Calculations with r2SCAN, performed in the unnamed code, provide the distance to the site's neighbours and change in volume per atom of the 11 point defects in crystals that contain zinc gathered in the following table.

| crystal | crystal structure | defect | mean distance to neighbours (Å) | change in volume (%) |
|---|---|---|---|---|
| RbZn4As3 | P4/mmm | 25% Ga | 2.573 | 3.98 |
| Mg2Zn3S5 | R3m | 20% Br | 2.810 | 9.33 |
| Cu2ZnSnSe4 | I-4 | Nb-doped, cell of 40 atoms | 2.493 | 2.66 |
| Zn2AlCuTe4 | I-42m | In-doped, cell of 40 atoms | 2.796 | 1.04 |
| ZnSiO3 | R-3 | 12.5% Sn | 2.027 | 3.58 |
| Zn3Al2Se6 | R3 | 8.33% In | 2.730 | 2.19 |
| ZnS | zinc blende | 12.5% Au | 2.435 | 1.71 |
| ZnCu2GeS4 | I-42m | Ga-doped, cell of 40 atoms | 2.285 | 0.06 |
| Zn7CdS8 | P3m1 | 12.5% P | 2.380 | 0.08 |
| ZnAg2SiO4 | Pc | Cl-doped, cell of 32 atoms | 2.203 | 4.42 |
| ZnTe | wurtzite | Cr-doped, cell of 36 atoms | 2.706 | 0.42 |

There is no evident connection here between the distance to the site's neighbours and the change in volume per atom. With distances to the site's neighbours of 2.810 Å and 2.796 Å, Mg2Zn3S5 with 20% Br and In-doped Zn2AlCuTe4 are almost alike in this respect, but their changes in volume per atom, 9.33 % and 1.04 %, are clearly apart. The largest distance to the site's neighbours in the table belongs to Mg2Zn3S5 with 20% Br (2.810 Å), and the smallest to ZnSiO3 with 12.5% Sn (2.027 Å).